# Table of surface energy, ionisation energy, minimum direct gap and electron affinity for films with (10-10) faces

Using PBE as implemented in GPAW, the surface energy, ionisation energy, minimum direct gap and electron affinity of 15 films with (10-10) faces were calculated. The results are shown below.

\begin{tabular}{lrrrrrr}
\hline
crystal & crystal structure & film & surface energy (J/m²) & ionisation energy (eV) & minimum direct gap (eV) & electron affinity (eV) \\
\hline
AlP(10-10) & wurtzite & 10.1 Å & 0.8 & 5.702 & 2.0 & 3.862 \\
MgTe(10-10) & P6\_3mc & 12.0 Å & 0.4 & 5.593 & 1.9 & 3.671 \\
BN(10-10) & wurtzite & 15.5 Å & 2.0 & 6.437 & 4.7 & 2.597 \\
Cd6Te5Se(10-10) & P31m & 13.9 Å & 0.2 & 5.407 & 1.2 & 4.191 \\
ScAl3O6(10-10) & P-3m1 & 10.9 Å & 1.1 & 6.196 & 3.1 & 3.057 \\
K2PtF6(10-10) & P-3m1 & 20.4 Å & 0.2 & 5.806 & 2.5 & 3.347 \\
Mg5ZnO6(10-10) & P31m & 14.9 Å & 1.3 & 5.553 & 2.8 & 2.785 \\
CuI(10-10) & wurtzite & 7.4 Å & 0.1 & 4.691 & 1.5 & 3.162 \\
MgS(10-10) & P6\_3mc & 7.0 Å & 0.6 & 6.630 & 2.9 & 3.845 \\
K2TiF6(10-10) & P-3m1 & 10.1 Å & 0.2 & 7.468 & 4.9 & 2.632 \\
Pb3Te2Se(10-10) & P-3m1 & 15.8 Å & 0.3 & 4.595 & 0.6 & 3.977 \\
GaSb(10-10) & wurtzite & 7.6 Å & 0.4 & 4.590 & 0.7 & 4.026 \\
MgCd2Se3(10-10) & P6\_3mc & 11.3 Å & 0.3 & 5.809 & 1.4 & 4.372 \\
InAs(10-10) & wurtzite & 7.6 Å & 0.4 & 4.931 & 0.8 & 4.140 \\
HgS(10-10) & P6\_3mc & 3.7 Å & 0.1 & 5.495 & 0.7 & 4.821 \\
\hline
\end{tabular}

The electron affinity is largest for HgS(10-10) and smallest for BN(10-10), with values of 4.821 eV and 2.597 eV. Crystals with a larger electron affinity mostly have a smaller minimum direct gap. Not every pair follows the pattern. For MgCd2Se3(10-10) and Pb3Te2Se(10-10), the electron affinities are 4.372 eV and 3.977 eV, so MgCd2Se3(10-10) has the larger electron affinity, yet the minimum direct gaps are 1.4 eV and 0.6 eV, and the minimum direct gap of MgCd2Se3(10-10) is the larger one. A further case of this kind is MgS(10-10) compared with CuI(10-10). Although MgS(10-10) has the larger electron affinity of the two, at 3.845 eV against 3.162 eV, its minimum direct gap is larger, at 2.9 eV against 1.5 eV.